Using UPET, the energy above the bulk and mean nearest-neighbour distance were calculated at the PET-MAD-S 1.6+D3(BJ) level for 12 single layers that contain tellurium, and the values are summarised in the following table.

| crystal | energy above the bulk (J/m²) | mean nearest-neighbour distance (Å) |
|---|---|---|
| ZnPbTeSe | 0.27 | 2.6793 |
| W2TeSe3 | 0.43 | 2.5574 |
| In2Sb2Te3Se3 | 0.37 | 2.8038 |
| WTeSe | 0.43 | 2.6108 |
| BiSb3Te4Se2 | 0.35 | 2.9560 |
| Bi2Te3 | 0.33 | 3.0926 |
| GaTe | 0.27 | 2.5435 |
| InTe | 0.29 | 2.8137 |
| Ga3In3Te2Se4 | 0.28 | 2.5514 |
| BiSb3Te5Se | 0.35 | 2.9824 |
| TaIrTe4 | 0.44 | 2.6979 |
| In3TeSeS | 0.28 | 2.6208 |

Within this set, the mean nearest-neighbour distance does not vary with the energy above the bulk in any systematic way.